Here we look at 9 crystals of space group Cm. The table shows their density, volume per atom, minimum optical phonon frequency and band gap. We calculated these values with PBEsol, using the unnamed plane-wave code.

```
crystal     density (g/cm³)  volume per atom (Å³)  min. optical phonon at Γ (cm⁻¹)  band gap (eV)
YSc4InN6               5.42                11.929                           119.98            0.6
Sc2AlIn2N5             6.19                11.180                           119.89            1.8
AlGa3P2N2              4.44                15.232                            99.53            0.3
AlIn3N4                6.29                14.106                            88.30            0.4
Ga3BP3N                4.33                15.654                            78.70            0.0
AlIn5As2N4             6.14                18.198                            60.12            0.0
TaNbBi2               12.85                22.357                            56.90            0.0
WSnO5                  7.12                12.740                            55.23            2.1
ZrSiGeN4               5.42                10.861                           -47.59            0.2
```

Now compare the volume per atom with the band gap. Crystals with a larger volume per atom mostly have a smaller band gap. This is a tendency, not a strict rule. Be careful with this trend. For WSnO5, the volume per atom is 12.740 Å³ and the band gap is 2.1 eV. For ZrSiGeN4, the volume per atom is 10.861 Å³ and the band gap is 0.2 eV. Here the larger volume per atom comes with a band gap that is larger. Here is a simple rule for reading this table. Each negative frequency is really an imaginary one. Imaginary frequencies tell us that the structure is unstable in this form.